## Crystals that contain phosphorus compared by volume per atom and maximum zone-centre phonon frequency without LO shift

Each row of the table is one of 10 crystals that contain phosphorus, and the columns give the volume per atom and maximum zone-centre phonon frequency without LO shift. These values were obtained by calculation with PET-OMat-S in UPET 0.3.1.

\begin{tabular}{lrrr}
\hline
crystal & structure & volume per atom (Å³) & max. phonon at Γ, no LO shift (cm⁻¹) \\
\hline
GeP2Te4 & I-4m2 & 26.61 & 162.30 \\
Ba2PbP2 & Cmc2\_1 & 33.09 & 249.44 \\
In3AsP2 & P3m1 & 27.48 & 307.01 \\
Pt2Sb2PCl & P2\_1 & 21.24 & 320.16 \\
Y2Sc3InP6 & Cm & 20.64 & 322.62 \\
Al4As3P & Amm2 & 22.85 & 390.23 \\
CdP2 & Pna2\_1 & 23.98 & 449.19 \\
In2PN & Pmn2\_1 & 20.68 & 467.71 \\
Si2GeP4 & P2\_1/m & 22.56 & 507.63 \\
AlSbPN & P3m1 & 19.54 & 568.11 \\
\hline
\end{tabular}

Start by finding the ends of the range. AlSbPN has the highest maximum zone-centre phonon frequency without LO shift in the table, 568.11 cm⁻¹, and GeP2Te4 has the lowest maximum zone-centre phonon frequency without LO shift, 162.30 cm⁻¹. There is a tendency here, though not a strict law. A larger volume per atom generally goes with a lower maximum zone-centre phonon frequency without LO shift. CdP2 and Pt2Sb2PCl run against this tendency. CdP2 has the larger volume per atom of the two (23.98 Å³ and 21.24 Å³), while its maximum zone-centre phonon frequency without LO shift is higher (449.19 cm⁻¹ and 320.16 cm⁻¹).